The table below lists the shear modulus, minimum optical phonon frequency and Grüneisen parameter of 9 crystals that contain cadmium, all calculated with PET-OMAD-S in UPET.

```
crystal           shear modulus (GPa)  min. optical phonon at Γ (cm⁻¹)  Grüneisen parameter at 300 K
CdO (P4_2/mnm)                  15.42                            29.63                          0.03
ZnCdSeS (R3m)                   21.91                            46.57                          0.70
CdPt (WC type)                  47.07                            86.09                          2.37
Cd4Te3Se (P-43m)                13.16                            32.16                          0.37
CdCl2 (Pnnm)                    14.08                            52.59                          1.50
ZnCdTe2 (R3m)                   18.14                            36.33                          0.68
CdP4 (P2_1/c)                   22.73                            24.15                          0.65
ZnCd2Se3 (I-4m2)                18.72                            41.49                          0.65
Cd3Pd2 (P-3m1)                  24.87                            81.69                          2.41
```

Of the crystals in the table, CdPt has the highest minimum optical phonon frequency, at 86.09 cm⁻¹, and CdP4 has the lowest, at 24.15 cm⁻¹. There is a tendency here: the larger the Grüneisen parameter, the higher the minimum optical phonon frequency. It does not hold for every pair. Compared with Cd4Te3Se, CdP4 has the larger Grüneisen parameter (0.65 against 0.37), yet its minimum optical phonon frequency of 24.15 cm⁻¹ is lower than the 32.16 cm⁻¹ of Cd4Te3Se.